**Calculated volume per atom, maximum zone-centre phonon frequency without LO shift and formation energy of crystals that contain phosphorus**

The volume per atom, maximum zone-centre phonon frequency without LO shift and formation energy of 14 crystals that contain phosphorus have been calculated with r2SCAN, using VASP. The results are collected in the following table.

```
crystal             volume per atom (Å³)  max. phonon at Γ, no LO shift (cm⁻¹)  formation energy (eV/atom)
SrPbPBr (Pmm2)                    41.936                                283.37                     -0.9657
In3AgP2Te2 (P-4m2)                29.593                                305.96                     -0.3456
In3AsP2 (Imm2)                    26.617                                325.97                     -0.3749
In4AsP3 (Amm2)                    26.402                                321.77                     -0.3707
BiP (R3m)                         26.129                                235.16                      0.0870
Ga3Sb2P (Imm2)                    25.668                                350.42                     -0.2869
Ga2SbP (P-4m2)                    24.311                                329.16                     -0.3044
CdP2 (Pna2_1)                     23.347                                464.26                     -0.1953
Mg3AsP (Pmm2)                     22.758                                376.72                     -0.7265
AlP (zinc blende)                 20.484                                438.77                     -0.7483
In2PN (P3m1)                      20.389                                495.93                     -0.0557
TaNb3P4 (Pmm2)                    15.899                                394.68                     -1.0821
TaNbP2 (Imm2)                     15.841                                400.15                     -1.0579
FeP2 (Pnnm)                       12.551                                497.18                     -0.4341
```

The lowest maximum zone-centre phonon frequency without LO shift was calculated for BiP and the highest for FeP2, with values of 235.16 cm⁻¹ and 497.18 cm⁻¹ respectively. Crystals with a larger volume per atom tend to have a lower maximum zone-centre phonon frequency without LO shift.

One exception is given by CdP2, whose volume per atom (23.347 Å³) is larger than that of TaNb3P4 (15.899 Å³) while its maximum zone-centre phonon frequency without LO shift (464.26 cm⁻¹) is higher than that of TaNb3P4 (394.68 cm⁻¹). The volume per atom is nearly the same for BiP (26.129 Å³) and Ga3Sb2P (25.668 Å³), but the maximum zone-centre phonon frequency without LO shift differs clearly: 235.16 cm⁻¹ against 350.42 cm⁻¹.